Using the unnamed code and the r2SCAN method, we computed the basal-plane phonon-limited resistivity at 300 K and density of states near the Fermi level for 13 crystals of space group P-31m, and the table gathers them in one place.

| crystal | basal-plane phonon-limited resistivity at 300 K (μΩ cm) | DOS within 0.2 eV of the Fermi level (states/eV per atom) |
|---|---|---|
| Sc6O | 144 | 1.44 |
| Y6O | 145 | 1.38 |
| Ti2N | 106 | 0.76 |
| Ti6O | 92 | 0.69 |
| Mo2C | 48 | 0.62 |
| W2C | 48 | 0.54 |
| V6CN2 | 35 | 0.49 |
| Nb2C | 42 | 0.42 |
| Nb2N | 37 | 0.37 |
| Nb6CN2 | 28 | 0.34 |
| Ta2C | 36 | 0.32 |
| Ta2N | 41 | 0.31 |
| Ta6CN2 | 35 | 0.30 |

The highest density of states near the Fermi level belongs to Sc6O (1.44 states/eV per atom), while Ta6CN2 has the lowest (0.30 states/eV per atom). The density of states near the Fermi level and the basal-plane phonon-limited resistivity at 300 K are broadly linked, in that crystals with a higher density of states near the Fermi level mostly show a higher basal-plane phonon-limited resistivity at 300 K. The tendency does not hold everywhere. Compared with Ta2N, V6CN2 has a higher density of states near the Fermi level (0.49 states/eV per atom against 0.31 states/eV per atom) but a lower basal-plane phonon-limited resistivity at 300 K (35 μΩ cm against 41 μΩ cm). Consider V6CN2 0.49 states/eV per atom, Nb6CN2 0.34 states/eV per atom, Ta6CN2 0.30 states/eV per atom. As one element is replaced by the next heavier member of its group, the density of states near the Fermi level decreases each time.